## Band gap and volume per atom of crystals of space group Pmmn from calculation

The table below collects the calculated band gap and volume per atom of 7 crystals of space group Pmmn, obtained with AM05 in SIESTA 5.4.2. The mean atomic mass in the table is not a result of the calculations but follows from the formula.

```json
[
  {"crystal": "Nb2S5", "band gap (eV)": 0.40, "mean atomic mass (u)": 49.4, "volume per atom (Å³)": 27.733},
  {"crystal": "Nb2O5", "band gap (eV)": 2.02, "mean atomic mass (u)": 38.0, "volume per atom (Å³)": 13.979},
  {"crystal": "MgTi2O5", "band gap (eV)": 3.02, "mean atomic mass (u)": 25.0, "volume per atom (Å³)": 12.082},
  {"crystal": "Ni3Mo", "band gap (eV)": 0.00, "mean atomic mass (u)": 68.0, "volume per atom (Å³)": 11.292},
  {"crystal": "NiSi", "band gap (eV)": 0.00, "mean atomic mass (u)": 43.4, "volume per atom (Å³)": 11.185},
  {"crystal": "MgCu2O3", "band gap (eV)": 0.00, "mean atomic mass (u)": 33.2, "volume per atom (Å³)": 9.919},
  {"crystal": "RuB2", "band gap (eV)": 0.00, "mean atomic mass (u)": 40.9, "volume per atom (Å³)": 8.821}
]
```

- With 27.733 Å³, Nb2S5 has the largest volume per atom in the table, and RuB2 has the smallest, at 8.821 Å³.
- A larger volume per atom is, for the most part, accompanied by a larger band gap.
- An exception appears with Nb2S5 and MgTi2O5. Although Nb2S5 has the larger volume per atom (27.733 Å³ against 12.082 Å³), its band gap of 0.40 eV is smaller than the 3.02 eV of MgTi2O5.